### Band gaps of crystals that contain hydrogen

Here we look at 10 crystals that contain hydrogen. Their band gaps were calculated with HSE06@PBE in GPAW and are given in the table. The crystal structures had been relaxed with PBEsol before these calculations. The mean atomic mass in the table is not a result of the calculations. It follows directly from the formula.

```
crystal              band gap (eV)  mean atomic mass (u)
K2PtH4 (I4/mmm)              3.825                    40
Sr2HN (R-3m)                 2.930                    48
CaHF (half-Heusler)          6.261                    20
K2NaAlH6 (Fm-3m)             3.492                    13
NaMgHI2 (P2/m)               3.205                    60
BaTlSiH (P3m1)               0.376                    93
KH2Br3O (Pc)                 3.489                    42
LiAgH2O2 (Pma2)              2.983                    25
YH3O3 (P6_3/m)               5.731                    20
CaH2 (Pnma)                  4.195                    14
```

Of the crystals in the table, CaHF has the largest band gap, at 6.261 eV, and BaTlSiH has the smallest band gap, at 0.376 eV. As a rule of thumb for this table, the mean atomic mass is lower in crystals whose band gap is larger. Not every pair fits. CaHF has a band gap of 6.261 eV and K2NaAlH6 one of 3.492 eV, so the band gap of CaHF is larger, but the mean atomic mass of CaHF is higher: 20 u, compared with 13 u for K2NaAlH6. A similar exception appears for KH2Br3O and LiAgH2O2. Here the band gap of KH2Br3O is larger, 3.489 eV against 2.983 eV for LiAgH2O2, but the mean atomic mass of KH2Br3O is higher: 42 u compared with 25 u.